Using VASP 6.6.1 at the PBEsol level, we calculated the electronic permittivity and band gap of 10 crystals that contain magnesium. The table summarizes the results.

```
crystal          structure  electronic relative permittivity  band gap (eV)
Mg2SnO4              P-3m1                             3.740            2.0
Ca2MgSe3             P-3m1                             6.131            2.0
MgZnAl2Ga2O8          Imm2                             3.599            3.5
LiMgBO3               C2/c                             2.898            4.6
MgPbO2              P4/nmm                             4.441            1.8
MgPbSeS               P3m1                             6.303            1.0
K2Mg2SbP              Imma                             6.921            1.4
MgZnO2                Cmmm                             3.611            1.9
LiMgF3                Cmcm                             2.058            7.2
MgHF          half-Heusler                             2.930            4.1
```

Crystals with a larger band gap tend to have a lower electronic permittivity. Ca2MgSe3 departs from this trend: its band gap of 2.0 eV exceeds the 1.9 eV of MgZnO2, yet its electronic permittivity of 6.131 is higher than the 3.611 of MgZnO2.